## Crystals that contain titanium: Fermi velocity and density of states near the Fermi level

I ran revTPSS calculations in VASP on 12 crystals that contain titanium, and the table below collects their Fermi velocity and density of states near the Fermi level. The crystal structures were relaxed beforehand with PBE. I took the mean atomic mass from the formula, not from the calculations.

```
crystal,mean Fermi velocity (×10⁵ m/s),mean atomic mass (u),DOS within 0.2 eV of the Fermi level (states/eV per atom)
TiAlIr (P3m1),2.6,89.02,1.033
TiCrN2 (P4/mmm),5.8,31.97,0.310
TiWN2 (P4/mmm),6.2,64.93,0.520
TiNbRu2 (P4/mmm),3.4,85.73,0.771
TiGe (P6_3/mmc),3.2,60.25,0.304
TiH (P4_2/mmc),2.6,24.44,0.560
TiNbAlRu (F-43m),2.5,67.21,1.300
TiNbN2 (P4/mmm),7.9,42.20,0.465
TiMoN2 (P4/mmm),5.3,42.96,0.580
TiVSnC (P3m1),1.9,57.38,0.852
ZrTiN2 (P4/mmm),7.2,41.78,0.421
TiAlCo (P3m1),1.4,44.59,1.074
```

The Fermi velocity is highest for TiNbN2 and lowest for TiAlCo, at 7.9 ×10⁵ m/s and 1.4 ×10⁵ m/s respectively. I see a tendency for a higher density of states near the Fermi level to go with a lower Fermi velocity. It is not without exceptions. Compare TiWN2 with TiGe: TiWN2 has the higher density of states near the Fermi level (0.520 states/eV per atom versus 0.304 states/eV per atom), but a Fermi velocity (6.2 ×10⁵ m/s) that is higher than that of TiGe (3.2 ×10⁵ m/s). The series TiCrN2 5.8 ×10⁵ m/s, TiMoN2 5.3 ×10⁵ m/s, TiWN2 6.2 ×10⁵ m/s varies a single element down its group. The Fermi velocity shows no steady trend. Mean Fermi velocity: 6.5 ×10⁵ m/s for the 5 crystals that contain nitrogen, 2.5 ×10⁵ m/s for all others.